### Reading a table of crystals of space group P3m1: formation energy and volume per atom

The formation energy and volume per atom of 9 crystals of space group P3m1 appear in the table that follows. They come from calculations with PBEsol, carried out in GPAW.

```
crystal    formation energy (eV/atom)  volume per atom (Å³)
Zr2HfCN2                       -1.651                11.957
AlAuO2                         -1.299                12.684
Ti2SiCN2                       -1.096                 9.049
Al4In2PN5                      -0.684                13.475
Al2CuPt                        -0.254                14.526
Zn3SiS                         -0.065                18.365
Ag2AuSn                         0.055                18.853
Zn2Ga5Ge                        0.106                19.867
Ge3Sn5C4                        0.593                18.826
```

Of all the crystals listed, Ge3Sn5C4 has the highest formation energy (0.593 eV/atom) and Zr2HfCN2 the lowest (-1.651 eV/atom). The volume per atom and the formation energy broadly rise together: the crystals with a larger volume per atom are, for the most part, those with a higher formation energy. Compare Zr2HfCN2 with Ti2SiCN2. The volume per atom of Zr2HfCN2 is larger (11.957 Å³ against 9.049 Å³), while its formation energy is lower (-1.651 eV/atom against -1.096 eV/atom). Averaged over the 3 crystals that contain nitrogen, the formation energy comes to -1.144 eV/atom, compared with -0.144 eV/atom for the rest.